Each of the 12 crystals of space group Pmm2 that contain oxygen below appears with its lattice parameter a and formation energy, computed with LDA in CP2K. Some of these crystals exist only on paper, and calculations like these cannot tell which of them can be made.

```
crystal     a (Å)  formation energy (eV/atom)
Cr2SeI2O   3.4567                     -0.7579
CdGeBr2O2  3.3869                     -1.2075
ZrTiPb2O6  3.9748                     -2.6511
CdGeI2O2   3.6398                     -1.0193
Cr4S3I4O   3.5488                     -0.8655
ZnCd2SnO4  3.5007                     -1.2407
Sn3PbO4    3.8149                     -1.3599
ZnSn3O4    3.7441                     -1.3198
Cr4S3Br4O  3.3837                     -1.0437
In2BrClO2  3.5632                     -1.5869
VInPb2O6   3.7151                     -1.8671
TiSnPb2O6  3.9385                     -2.0571
```

There is a tendency for the lattice parameter a to be smaller where the formation energy is higher. One case against the tendency: CdGeI2O2, with a higher formation energy than ZnCd2SnO4 (-1.0193 eV/atom against -1.2407 eV/atom), has a lattice parameter a of 3.6398 Å, which is larger than the 3.5007 Å of ZnCd2SnO4. For formation energy, the extremes are Cr2SeI2O with -0.7579 eV/atom and ZrTiPb2O6 with -2.6511 eV/atom. Split by whether they contain lead, the crystals give mean values of formation energy of -1.9838 eV/atom for the 4 that do and -1.1302 eV/atom for those that do not.